We calculate the maximum atomic spin moment and band gap of 9 crystals of space group C2/m that contain oxygen with r2SCAN, using the unnamed code, and collect the results in the table below. Before these calculations, another method, PBEsol, relaxed the structures. The column with the mean atomic mass follows from the formula and does not depend on the calculations.

```
crystal     max. spin moment of an atom (μB)  mean atomic mass (u)  band gap (eV)
Na2Cu2TeO6                             0.650                  36.1           1.63
Mg3MnO4                                4.160                  24.0           2.55
Sr4RuSbO8                              0.574                  50.1           0.00
Mn2P2O7                                4.197                  25.8           2.85
Na2IrO3                                0.451                  47.7           0.00
Li2FeCoO4                              3.899                  24.1           0.58
MnCuO2                                 3.317                  37.6           0.21
Ca2Ti2MnO8                             2.503                  27.6           2.66
Hf3VO8                                 0.826                  59.5           0.44
```

Of all entries, Mn2P2O7 shows the largest maximum atomic spin moment (4.197 μB) and Na2IrO3 the smallest (0.451 μB). The mean atomic mass and the maximum atomic spin moment mostly move in opposite directions: where the mean atomic mass is higher, the maximum atomic spin moment is usually smaller. Compare Hf3VO8 and Na2IrO3: the mean atomic mass is 59.5 u for Hf3VO8 and 47.7 u for Na2IrO3, while the maximum atomic spin moment is 0.826 μB and 0.451 μB. So Hf3VO8 has the higher mean atomic mass but a larger maximum atomic spin moment.